Density and volume per atom across crystals of four elements

Here we have 6 crystals of four elements, and the table gives their density and volume per atom as we calculate them with PBE in VASP 6.6.1. We work out the mean atomic mass from the formula, so it isn't a result of the calculations.

| crystal | structure | mean atomic mass (u) | density (g/cm³) | volume per atom (Å³) |
|---|---|---|---|---|
| MgMn2Al4Ni | Pmmm | 37.6 | 4.436 | 14.076 |
| AlGaIn3As5 | Cm | 81.6 | 5.003 | 27.076 |
| Ta2NbSi9C12 | P31m | 35.5 | 5.123 | 11.503 |
| MgHg2Te2Se | Imm2 | 126.6 | 6.257 | 33.602 |
| ZnIn2PbO6 | P-6m2 | 59.8 | 7.211 | 13.776 |
| CoPtSeS | P-6m2 | 91.3 | 9.482 | 15.982 |

The volume per atom runs from 11.503 Å³ for Ta2NbSi9C12 up to 33.602 Å³ for MgHg2Te2Se. Mean atomic mass and volume per atom tend to move together here: a higher mean atomic mass usually comes with a larger volume per atom. Not every pair follows it. ZnIn2PbO6 has a mean atomic mass of 59.8 u and MgMn2Al4Ni one of 37.6 u, but the volume per atom of ZnIn2PbO6 is 13.776 Å³, which is smaller than the 14.076 Å³ of MgMn2Al4Ni.